# Point defects in crystals that contain cadmium, calculated maximum shift of a host atom, outward shift of the neighbours and defect formation energy

The table lists maximum shift of a host atom, outward shift of the neighbours and defect formation energy for 8 point defects in crystals that contain cadmium, calculated with PBE in the unnamed plane-wave code.

\begin{tabular}{lrrrrr}
\hline
crystal & crystal structure & defect & max. shift of a host atom (Å) & mean outward shift of neighbours (Å) & defect formation energy (eV) \\
\hline
ZnCdO2 & Pmm2 & Zn vacancy, +1\% biaxial strain in the (100) plane, cell of 31 atoms & 0.480 & 0.44 & 5.28 \\
CdHgTeS & P3m1 & Hg vacancy, cell of 35 atoms & 0.257 & -0.03 & 1.70 \\
Cd4Hg2Se5S & Cm & Cd vacancy (site 1 of 4), cell of 35 atoms & 0.250 & -0.19 & 3.01 \\
Mg2Cd4TeS5 & P3m1 & Cd-on-Te antisite, cell of 48 atoms & 0.213 & 0.07 & 2.94 \\
Zn2Cd3S5 & Cm & Zn vacancy (site 2 of 2), cell of 29 atoms & 0.119 & 0.03 & 4.16 \\
CdPbTe2 & R-3m & Cd vacancy, cell of 27 atoms & 0.112 & 0.09 & 1.27 \\
ZnCd2S3 & Imm2 & Zn vacancy, cell of 29 atoms & 0.109 & 0.02 & 4.20 \\
CdS & I-4m2 & Cd vacancy, +2\% biaxial strain in the (001) plane, cell of 31 atoms & 0.071 & -0.02 & 4.10 \\
\hline
\end{tabular}

No clear link between maximum shift of a host atom and outward shift of the neighbours appears in these data. The Zn vacancy in ZnCdO2 has the largest maximum shift of a host atom (0.480 Å), the Cd vacancy in CdS the smallest maximum shift of a host atom (0.071 Å). The defects are neutral, and their energies refer to atoms exchanged with the pure elements.